Calculated volume per atom and density of crystals of space group C2/m

Below are calculated volume per atom and density for 8 crystals of space group C2/m. The method throughout is PET-MAD-S 1.6, and the code is UPET. No calculation is needed for the mean atomic mass: it follows from the chemical formula.

<table>
<tr><th>crystal</th><th>volume per atom (Å³)</th><th>mean atomic mass (u)</th><th>density (g/cm³)</th></tr>
<tr><td>ZnSnO3</td><td>12.198</td><td>46.42</td><td>6.319</td></tr>
<tr><td>YSc2N3</td><td>12.481</td><td>36.81</td><td>4.897</td></tr>
<tr><td>Cu3Ag</td><td>13.037</td><td>74.63</td><td>9.505</td></tr>
<tr><td>Ti3TaZn2Si2</td><td>14.906</td><td>63.94</td><td>7.122</td></tr>
<tr><td>TaW7</td><td>16.162</td><td>183.48</td><td>18.851</td></tr>
<tr><td>AlAg</td><td>16.421</td><td>67.43</td><td>6.818</td></tr>
<tr><td>MoPb2O5</td><td>17.491</td><td>73.79</td><td>7.006</td></tr>
<tr><td>Cd2Pb3Se5</td><td>26.932</td><td>124.13</td><td>7.653</td></tr>
</table>

The density and the mean atomic mass mostly rise together here, with a few crystals out of step. An exception to watch for is Cu3Ag. Its density of 9.505 g/cm³ is above the 7.653 g/cm³ of Cd2Pb3Se5, and still its mean atomic mass (74.63 u) is lower than that of Cd2Pb3Se5 (124.13 u). For Cd2Pb3Se5 the atoms are heavier than for Cu3Ag, yet Cd2Pb3Se5 is less dense. The reason is that they take up more room, 26.932 Å³ per atom compared with 13.037 Å³, and density is mean atomic mass over volume per atom.